## Computed shear modulus and longitudinal speed of sound across crystals of three elements

This table collects 10 crystals of three elements. Their shear modulus and longitudinal speed of sound were calculated with the unnamed plane-wave code at the PBE level.

\begin{tabular}{lrrr}
\hline
crystal & structure & shear modulus (GPa) & longitudinal speed of sound (km/s) \\
\hline
Na2CdPb & F-43m & 10 & 2.5 \\
YAlIn2 & P4/mmm & 31 & 4.0 \\
Cr2CdS4 & spinel & 32 & 5.5 \\
Ga2SbAs & Pmc2\_1 & 32 & 4.3 \\
Zn2NiPd & Pmmm & 58 & 4.9 \\
W2MoSn6 & C222 & 68 & 4.5 \\
HgReO3 & cubic perovskite & 69 & 5.1 \\
OsBiP & Pmn2\_1 & 82 & 4.5 \\
BaZrO3 & cubic perovskite & 92 & 6.7 \\
Hf3GeO8 & P2/m & 102 & 6.4 \\
\hline
\end{tabular}

There is a general trend in the table for the longitudinal speed of sound to be higher where the shear modulus is higher. An example that goes the other way: the shear modulus of OsBiP (82 GPa) is higher than that of Cr2CdS4 (32 GPa), and still OsBiP has a lower longitudinal speed of sound, 4.5 km/s compared with 5.5 km/s. The 3 crystals that contain oxygen have a mean longitudinal speed of sound of 6.1 km/s. The others average 4.3 km/s.